Calculations with rev-vdW-DF2 in VASP supplied the minimum direct gap, ionisation energy and layer spacing shown for the 6 sheets that contain hydrogen in this table.

```
crystal                    form  minimum direct gap (eV)  ionisation energy (eV)  layer spacing (Å)
Si3H      turned 180°, H over H                      1.4                    4.82              13.61
As3H5O10               2 layers                      3.2                    7.66               5.45
SiH                    5 layers                      2.1                    5.33               4.91
GeH                    2 layers                      0.9                    5.06               5.03
ScHO2                  2 layers                      3.9                    5.47               6.52
CdH2O2                 3 layers                      1.8                    4.49               4.63
```

The ionisation energy and the minimum direct gap move largely in step, and a larger minimum direct gap is found mostly among the crystals whose ionisation energy is higher. Not every pair follows it, however. For GeH the ionisation energy is 5.06 eV and for CdH2O2 it is 4.49 eV, so GeH has the higher ionisation energy, but its minimum direct gap of 0.9 eV is smaller than the 1.8 eV found for CdH2O2. Taking only the 3 crystals that contain oxygen, the minimum direct gap averages 3.0 eV, whereas the others average 1.5 eV. The largest minimum direct gap in the set belongs to ScHO2 (3.9 eV), and the smallest belongs to GeH (0.9 eV).